### Results for crystals that contain indium: effective electron mass and band gap

The table lists the effective electron mass and band gap of 7 crystals that contain indium, which we calculate with PBEsol in GPAW. We take the crystal structures as relaxed with r2SCAN and do not relax them again. The mean atomic mass does not come from the calculations. It follows from the formula.

```
crystal           electron mass (mₑ)  band gap (eV)  mean atomic mass (u)
ScInN2 (P3m1)                   0.19          1.377                    47
InTlTeS4 (I-4)                  0.36          0.956                    82
AlGaIn2O6 (Cm)                  0.22          1.763                    42
LiInSe2 (I4/mcm)                0.18          1.137                    70
TaNbIn2O8 (P2)                  1.15          3.170                    53
GaInN2 (P3m1)                   0.05          0.308                    53
GaInP2 (Pmn2_1)                 0.07          0.947                    62
```

The table shows a tendency for the effective electron mass to increase with the band gap. ScInN2 departs from this tendency. Its band gap is larger than that of InTlTeS4 (1.377 eV against 0.956 eV), but its effective electron mass is smaller (0.19 mₑ against 0.36 mₑ). The band gap spans from 0.308 eV for GaInN2 to 3.170 eV for TaNbIn2O8.

The method PBEsol tends to yield band gaps smaller than those found in measurements.